Calculated minimum direct gaps for 13 crystals that contain tungsten (HSE06, the unnamed code). Structures were relaxed beforehand with PBEsol. Mean atomic mass comes straight from the formula, not from the calculations.

```
crystal           minimum direct gap (eV)  mean atomic mass (u)
W2MoSi6 (C222)                       1.00                 70.24
WSi2 (P6_222)                        1.15                 80.00
WMoO6 (Pmma)                         1.20                 46.97
WS3 (P4/ncc)                         1.47                 70.00
HfWO5 (Pmc2_1)                       2.02                 63.19
WO3 (P6/mmm)                         2.47                 57.96
WPbO5 (Amm2)                         2.52                 67.29
HfWO5 (I4mm)                         2.96                 63.19
Li2WGeO6 (P4/m)                      3.61                 36.63
Na2Cu2WO6 (C2/m)                     3.74                 41.17
WSiO5 (Pm)                           4.06                 41.70
Na6WSnO8 (P2)                        4.17                 35.53
Na6WSiO8 (P2)                        4.55                 29.87
```

The minimum direct gap broadly runs against the mean atomic mass: a higher mean atomic mass usually comes with a smaller minimum direct gap. WPbO5 goes against this: its mean atomic mass is higher than that of WMoO6 (67.29 u against 46.97 u), yet its minimum direct gap of 2.52 eV is larger than the 1.20 eV of WMoO6. The largest minimum direct gap in the table is that of Na6WSiO8 (4.55 eV), the smallest that of W2MoSi6 (1.00 eV). Split by whether they contain oxygen: 10 crystals do, with a mean minimum direct gap of 3.13 eV, and the rest average 1.21 eV.